### Density of states near the Fermi level, mean nearest-neighbour distance and density of crystals that contain carbon

The data set covers 8 crystals that contain carbon. For each of them it gives the density of states near the Fermi level, mean nearest-neighbour distance and density, calculated with PBEsol using SIESTA.

| crystal | DOS within 0.2 eV of the Fermi level (states/eV per atom) | mean nearest-neighbour distance (Å) | density (g/cm³) |
|---|---|---|---|
| Li2BC2 (I4/mmm) | 0.255 | 1.740 | 1.7 |
| W2C (P-31m) | 0.566 | 2.096 | 17.0 |
| Nb2CO (R-3m) | 0.301 | 2.194 | 7.9 |
| Ta2NbVC4 (P4/mmm) | 0.440 | 2.196 | 10.8 |
| Nb2CN (P-3m1) | 0.428 | 2.205 | 8.2 |
| HfWCN (P3m1) | 0.364 | 2.207 | 14.6 |
| Zr2Mo2C3N (R-3m) | 0.376 | 2.216 | 7.8 |
| Ca3Hf3Pb2C2 (P-4m2) | 0.521 | 2.498 | 8.8 |

The highest density in the table belongs to W2C, at 17.0 g/cm³, and the lowest to Li2BC2, at 1.7 g/cm³. Across the table, a higher density is mostly found in crystals whose density of states near the Fermi level is higher. Not every pair follows this. Nb2CN has a higher density of states near the Fermi level than HfWCN, 0.428 states/eV per atom against 0.364 states/eV per atom, yet its density is lower: 8.2 g/cm³ against 14.6 g/cm³.